### Point defects in crystals that contain manganese: outward shift of the neighbours, defect formation energy and maximum shift of a host atom

The table lists outward shift of the neighbours, defect formation energy and maximum shift of a host atom for 11 point defects in crystals that contain manganese, calculated with MACE-MPA-0 in MACE 0.3.16.

| crystal | crystal structure | defect | mean outward shift of neighbours (Å) | defect formation energy (eV) | max. shift of a host atom (Å) |
|---|---|---|---|---|---|
| MnAuSn | half-Heusler | Sn vacancy, cell of 23 atoms | −0.066 | 1.7 | 0.1 |
| MnAl2Mo3 | P4mm | Mo vacancy (next to 5 Al, 1 Mn and 8 Mo), cell of 23 atoms | −0.034 | 1.8 | 0.1 |
| Zr6MnTe2 | P-62m | Mn-on-Zr antisite (13-fold site), cell of 27 atoms | −0.011 | 1.3 | 0.1 |
| Mn3Fe5 | Im-3m | Fe vacancy (next to 8 Fe), cell of 31 atoms | −0.096 | 1.9 | 0.1 |
| CaMnCoP2 | I-4m2 | Mn vacancy, cell of 24 atoms | −0.046 | 1.2 | 0.1 |
| MnInCu4 | P6_3mc | Mn-on-In antisite, cell of 36 atoms | −0.052 | 0.8 | 0.1 |
| Mn3Ni2PtSb3 | P3m1 | Sb vacancy (next to 6 Mn, 1 Ni and 3 Pt), cell of 35 atoms | −0.059 | 3.0 | 0.1 |
| CsMn2P2 | I4/mmm | Cs vacancy, cell of 24 atoms | −0.051 | 1.0 | 0.3 |
| Ta3Mn3Sb2 | Pmm2 | Mn-on-Sb antisite (site 1 of 2), cell of 32 atoms | −0.145 | 0.4 | 0.3 |
| CsMnI3 | P6_3/mmc | I vacancy, cell of 29 atoms | 0.321 | 1.6 | 0.4 |
| CaMn2Sb2 | P-3m1 | Sb vacancy, −2.4% biaxial strain in the (0001) plane, cell of 29 atoms | −0.529 | 2.1 | 0.8 |

Defect formation energy and outward shift of the neighbours do not follow each other in any evident way here. Defect formation energy ranges from 0.4 eV for the Mn-on-Sb antisite in Ta3Mn3Sb2 to 3.0 eV for the Sb vacancy in Mn3Ni2PtSb3.

The defects are neutral. Their energies refer to atoms exchanged with the pure elements.